Bismuth-doped crystals: calculated distance to the site's neighbours and change in volume per atom

Using PBEsol within GPAW, we calculated the distance to the site's neighbours and change in volume per atom of 10 bismuth-doped crystals. The results are collected in the table.

```
crystal       crystal structure                      defect  mean distance to neighbours (Å)  change in volume (%)
PbTe                  NiAs type  Bi-doped, cell of 32 atoms                             3.19                  -0.3
Cd3Hg2Te3Se2                R3m  Bi-doped, cell of 30 atoms                             2.80                   0.3
InSb                zinc blende  Bi-doped, cell of 32 atoms                             2.88                   0.6
RuSb2                      Pnnm  Bi-doped, cell of 24 atoms                             2.90                   0.7
Ge3C                       P3m1  Bi-doped, cell of 32 atoms                             2.72                   1.4
Si4Ge3Sn2C3                P3m1  Bi-doped, cell of 36 atoms                             2.41                   1.5
Si2Ge3Sn2C                  R3m  Bi-doped, cell of 32 atoms                             2.70                   2.4
Ge3Sn3N8                   R-3m  Bi-doped, cell of 28 atoms                             2.25                   2.5
Si3Ge2SnC2                 P3m1  Bi-doped, cell of 32 atoms                             2.55                   3.8
GeSnO4                     Cmmm  Bi-doped, cell of 24 atoms                             2.16                   6.6
```

Of all entries, Bi-doped PbTe shows the largest distance to the site's neighbours, 3.19 Å, whereas the distance to the site's neighbours of Bi-doped GeSnO4, 2.16 Å, is the smallest. A larger change in volume per atom is, for the most part, accompanied by a smaller distance to the site's neighbours. A counterexample is given by Bi-doped RuSb2 and Bi-doped Cd3Hg2Te3Se2. With a change in volume per atom of 0.7 %, Bi-doped RuSb2 exceeds Bi-doped Cd3Hg2Te3Se2 (0.3 %) in this respect, but its distance to the site's neighbours, 2.90 Å, is larger than the 2.80 Å found for Bi-doped Cd3Hg2Te3Se2. Averaged over the 5 crystals that contain tin, the distance to the site's neighbours is 2.41 Å. The other crystals average 2.90 Å.